We calculate the volume per atom and longitudinal speed of sound of 10 crystals that contain niobium with PET-MAD-S 1.6, using UPET, and collect the results in the table below.

| crystal | volume per atom (Å³) | longitudinal speed of sound (km/s) |
|---|---|---|
| Ti2NbAl9 (C2/m) | 15.7 | 7.72 |
| NbAs (NiAs type) | 17.5 | 5.37 |
| TaNbC2 (Pm) | 11.2 | 6.06 |
| NbW (CsCl type) | 17.0 | 4.21 |
| TaNbC2 (P-6) | 12.3 | 6.70 |
| Ti2NbVN4 (Cmmm) | 9.6 | 8.33 |
| HfNb2MoC4 (C2/m) | 11.2 | 7.24 |
| TaNb3W4 (Cmmm) | 17.0 | 4.21 |
| ZrTiNb4Si12 (P2) | 14.7 | 7.80 |
| Nb4CN3 (Pmm2) | 10.9 | 7.95 |

- In most cases, a larger volume per atom goes together with a lower longitudinal speed of sound.
- Compare Ti2NbAl9 with TaNbC2 (Pm): Ti2NbAl9 has the larger volume per atom, 15.7 Å³ against 11.2 Å³, while its longitudinal speed of sound of 7.72 km/s is higher than the 6.06 km/s of TaNbC2 (Pm).
- The 3 crystals that contain titanium have a mean longitudinal speed of sound of 7.95 km/s, the others one of 5.96 km/s.